### Survey of maximum shift of a host atom and defect formation energy in selenium interstitials

Using SevenNet with SevenNet-l3i5+D3(BJ), we computed the maximum shift of a host atom and defect formation energy for a set of 6 selenium interstitials, listed in the table that follows.

```json
[
  {"crystal": "W3Se2S4", "crystal structure": "P3m1", "defect": "Se interstitial, cell of 37 atoms", "max. shift of a host atom (Å)": 1.61, "defect formation energy (eV)": 2.9},
  {"crystal": "Zn6Te3Se2S", "crystal structure": "Pm", "defect": "Se interstitial, cell of 25 atoms", "max. shift of a host atom (Å)": 1.15, "defect formation energy (eV)": 1.4},
  {"crystal": "Se", "crystal structure": "P3_121", "defect": "Se interstitial, −0.8% biaxial strain in the (0001) plane, cell of 28 atoms", "max. shift of a host atom (Å)": 1.12, "defect formation energy (eV)": 1.2},
  {"crystal": "InSe", "crystal structure": "P6_3/mmc", "defect": "Se interstitial, −4.5% biaxial strain in the (0001) plane, cell of 33 atoms", "max. shift of a host atom (Å)": 1.02, "defect formation energy (eV)": 1.0},
  {"crystal": "SiSe2", "crystal structure": "Ibam", "defect": "Se interstitial, cell of 49 atoms", "max. shift of a host atom (Å)": 1.01, "defect formation energy (eV)": 1.3},
  {"crystal": "ZrTiSe2S2", "crystal structure": "P3m1", "defect": "Se interstitial, −3% biaxial strain in the (0001) plane, cell of 25 atoms", "max. shift of a host atom (Å)": 0.16, "defect formation energy (eV)": 0.9}
]
```

- Sorting the table by maximum shift of a host atom shows that the defect formation energy mostly increases along with it, in the sense that a larger maximum shift of a host atom tends to go with a higher defect formation energy.
- Compare the Se interstitial in Se with the Se interstitial in SiSe2: the maximum shift of a host atom is larger for the Se interstitial in Se (1.12 Å against 1.01 Å), while the defect formation energy is lower (1.2 eV against 1.3 eV).
- The largest maximum shift of a host atom belongs to the Se interstitial in W3Se2S4 and the smallest maximum shift of a host atom to the Se interstitial in ZrTiSe2S2, with 1.61 Å and 0.16 Å respectively.